## Density, bulk modulus, Poisson's ratio and shear modulus of crystals of three elements

We use MACE with MACE-MPA-0 to calculate the density, bulk modulus, Poisson's ratio and shear modulus of 14 crystals of three elements. The table shows the results.

| crystal | structure | density (g/cm³) | bulk modulus (GPa) | Poisson's ratio | shear modulus (GPa) |
|---|---|---|---|---|---|
| Zr4CN3 | Pm-3m | 7.0 | 245.95 | 0.24 | 156.9 |
| TaNb3P4 | C2 | 7.8 | 207.41 | 0.26 | 115.9 |
| Lu2PN | P4/mmm | 9.3 | 135.37 | 0.23 | 89.8 |
| Mg4Ta2O9 | P3c1 | 6.0 | 153.17 | 0.28 | 81.0 |
| TiCrCo4 | F-43m | 7.6 | 182.27 | 0.32 | 76.1 |
| Sr5Sb3O12 | P-1 | 5.6 | 108.41 | 0.28 | 57.1 |
| Ga2Pd3Pt3 | Fmmm | 14.2 | 168.73 | 0.35 | 55.8 |
| Si18GeSn | Cm | 2.7 | 83.05 | 0.27 | 44.6 |
| Si10GePb | Cm | 3.5 | 74.49 | 0.28 | 37.5 |
| Ba4CaO5 | I4/m | 5.5 | 65.98 | 0.26 | 37.4 |
| Th2Al5Pt | Amm2 | 7.9 | 95.15 | 0.33 | 35.5 |
| BaTiS3 | cubic perovskite | 4.2 | 65.92 | 0.28 | 33.4 |
| BaLi9Co2 | P6/mmm | 2.3 | 17.88 | 0.26 | 10.3 |
| Cs2TiCl6 | Fm-3m | 2.9 | 7.15 | 0.25 | 4.3 |

Most crystals follow one pattern here: the higher the bulk modulus, the higher the density. Compared with Lu2PN, Zr4CN3 goes against the trend. It has a higher bulk modulus, 245.95 GPa instead of 135.37 GPa, and still its density of 7.0 g/cm³ is lower than the 9.3 g/cm³ of Lu2PN.